### Crystals that contain oxygen, calculated Poisson's ratio, shear modulus, density and transverse speed of sound

The table lists the Poisson's ratio, shear modulus, density and transverse speed of sound of 6 crystals that contain oxygen, calculated with PBEsol in Quantum ESPRESSO.

| crystal | structure | Poisson's ratio | shear modulus (GPa) | density (g/cm³) | transverse speed of sound (km/s) |
|---|---|---|---|---|---|
| SrGeO3 | cubic perovskite | 0.213 | 128 | 6.30 | 4.51 |
| ZrSnO4 | P2_1/c | 0.314 | 97 | 6.66 | 3.82 |
| Ba2MgTeO6 | Fm-3m | 0.234 | 79 | 6.47 | 3.50 |
| SrSb2O6 | P-31m | 0.290 | 47 | 5.40 | 2.95 |
| Ba4S3O | Pm-3m | 0.264 | 28 | 4.63 | 2.46 |
| RbKCu2O4 | Amm2 | 0.309 | 16 | 3.59 | 2.11 |

ZrSnO4 has the highest density in the table, 6.66 g/cm³. The lowest value, 3.59 g/cm³, belongs to RbKCu2O4. A higher density tends to accompany a higher transverse speed of sound, though not in every case. Contrary to this tendency, the transverse speed of sound of ZrSnO4 (3.82 km/s) is lower than that of SrGeO3 (4.51 km/s), even though the density of ZrSnO4 (6.66 g/cm³) is higher than that of SrGeO3 (6.30 g/cm³).